The table below contains 11 crystals that contain iron, together with their maximum zone-centre phonon frequency without LO shift and formation energy as calculated in UPET with PET-OMat-S.

\begin{tabular}{lrrr}
\hline
crystal & structure & max. phonon at Γ, no LO shift (cm⁻¹) & formation energy (eV/atom) \\
\hline
Fe5Ni3 & C2 & 307.19 & 0.003 \\
Fe2Ni3 & Immm & 270.09 & -0.059 \\
La2FeCoSi2 & P-4m2 & 374.44 & -0.633 \\
Fe3CoPt2 & P3m1 & 250.85 & 0.017 \\
AlFeNi3Pd3 & P-4m2 & 298.34 & -0.267 \\
FeCo2Ni & Pmmm & 264.91 & 0.017 \\
GaFe3N & Pm-3m & 582.38 & -0.188 \\
MnFeNi3Cu3 & P-4m2 & 266.90 & 0.020 \\
MgFePd & Imma & 302.57 & -0.185 \\
Fe3Ni5Pt2 & C2/m & 279.27 & -0.088 \\
FeNiPdPt & P2/m & 260.87 & -0.126 \\
\hline
\end{tabular}

In most cases, the crystals with a higher maximum zone-centre phonon frequency without LO shift are those with a lower formation energy. One exception concerns Fe5Ni3 and FeNiPdPt. The maximum zone-centre phonon frequency without LO shift is higher for Fe5Ni3 (307.19 cm⁻¹) than for FeNiPdPt (260.87 cm⁻¹), while the formation energy of Fe5Ni3, at 0.003 eV/atom, is higher than that of FeNiPdPt, at -0.126 eV/atom. Separating the 7 crystals that contain nickel from the rest gives a mean maximum zone-centre phonon frequency without LO shift of 278.22 cm⁻¹ for the former and 377.56 cm⁻¹ for the latter. The highest maximum zone-centre phonon frequency without LO shift in the table belongs to GaFe3N, at 582.38 cm⁻¹, and the lowest to Fe3CoPt2, at 250.85 cm⁻¹.